Calculated change in volume per atom, distance to the site's neighbours and density of states near the Fermi level of scandium-doped crystals that contain carbon

Below are the change in volume per atom, distance to the site's neighbours and density of states near the Fermi level of 12 scandium-doped crystals that contain carbon, each obtained from an r2SCAN calculation in VASP.

\begin{tabular}{lrrrrr}
\hline
crystal & crystal structure & defect & change in volume (\%) & mean distance to neighbours (Å) & DOS within 0.4 eV of the Fermi level (states/eV per atom) \\
\hline
NbC & rock salt & Sc-doped, cell of 32 atoms & 0.41 & 2.265 & 0.350 \\
VC & rock salt & Sc-doped, cell of 32 atoms & 1.99 & 2.158 & 0.528 \\
TiC & rock salt & Sc-doped, cell of 32 atoms & 1.33 & 2.231 & 0.146 \\
ZrTa2C3 & P-3m1 & Sc-doped, cell of 24 atoms & -0.41 & 2.323 & 0.260 \\
TaNbC2 & R-3m & Sc-doped, cell of 32 atoms & 0.40 & 2.272 & 0.319 \\
ZrNb2CN2 & Immm & Sc-doped, cell of 30 atoms & -0.60 & 2.251 & 0.346 \\
Nb2PC & P6\_3/mmc & Sc-doped, cell of 32 atoms & 0.44 & 2.270 & 0.297 \\
Zr2Al4C5 & R-3m & Sc-doped, cell of 33 atoms & -0.11 & 2.386 & 0.159 \\
HfTi2C3 & P-3m1 & Sc-doped, cell of 24 atoms & -0.09 & 2.287 & 0.154 \\
TiNbAlC & P-3m1 & Sc-doped, cell of 32 atoms & 0.99 & 2.245 & 0.332 \\
HfTaNbC3 & P3m1 & Sc-doped, cell of 24 atoms & 0.66 & 2.285 & 0.242 \\
Zr2CS & P6\_3/mmc & Sc-doped, cell of 32 atoms & -0.11 & 2.342 & 0.208 \\
\hline
\end{tabular}

Range of the change in volume per atom: from −0.60 % for Sc-doped ZrNb2CN2 to 1.99 % for Sc-doped VC. Where the change in volume per atom is larger, the distance to the site's neighbours is usually smaller. Sc-doped HfTi2C3 has a larger change in volume per atom than Sc-doped ZrNb2CN2 (−0.09 % against −0.60 %). Its distance to the site's neighbours is nevertheless larger: 2.287 Å against 2.251 Å. Averaged over the 4 crystals that contain zirconium, the change in volume per atom is −0.31 %. Averaged over the others, it is 0.77 %.